## Results for sheets that contain tellurium: minimum direct gap, electron affinity and ionisation energy

For 13 sheets that contain tellurium, the table gives the minimum direct gap, electron affinity and ionisation energy as we calculate them with HSE06@PBE, using GPAW 26.7.0. A relaxation with PBE+D3(BJ) provides the crystal structures for these calculations.

| crystal | form | minimum direct gap (eV) | electron affinity (eV) | ionisation energy (eV) |
|---|---|---|---|---|
| In2Sb2Te3Se3 | 2 layers | 0.85 | 4.775 | 5.502 |
| Bi2TeSe2 | 3 layers | 1.07 | 4.614 | 5.683 |
| CaAsTe3 | 2 layers | 1.41 | 4.495 | 5.901 |
| Bi2Te2S | 3 layers | 0.70 | 4.454 | 5.148 |
| BiSb3Te4Se2 | 2 layers | 0.70 | 4.241 | 4.881 |
| Bi3SbTe6 | 2 layers | 0.80 | 4.238 | 5.012 |
| Bi2Te3 | 2 layers | 0.87 | 4.210 | 5.056 |
| Bi5SbTe9 | single layer | 1.63 | 4.086 | 5.510 |
| SbAsTe2Se | single layer | 1.19 | 3.908 | 4.963 |
| InTe | turned 180°, Te over In | 1.68 | 3.846 | 5.313 |
| In2Te5 | single layer | 1.86 | 3.690 | 5.336 |
| WMoTe4 | single layer | 1.67 | 3.215 | 4.857 |
| Li2TeO3 | 2 layers | 4.90 | 1.816 | 6.450 |

Sorting the rows by minimum direct gap shows that the electron affinity mostly drops along the way, so a larger minimum direct gap tends to mean a smaller electron affinity. The tendency does not hold for Bi2TeSe2 and BiSb3Te4Se2. Although Bi2TeSe2 has the larger minimum direct gap of the two, 1.07 eV against 0.70 eV, its electron affinity of 4.614 eV is larger than the 4.241 eV of BiSb3Te4Se2. Li2TeO3 gives the smallest electron affinity we find in this table, 1.816 eV, while In2Sb2Te3Se3 gives the largest electron affinity, 4.775 eV.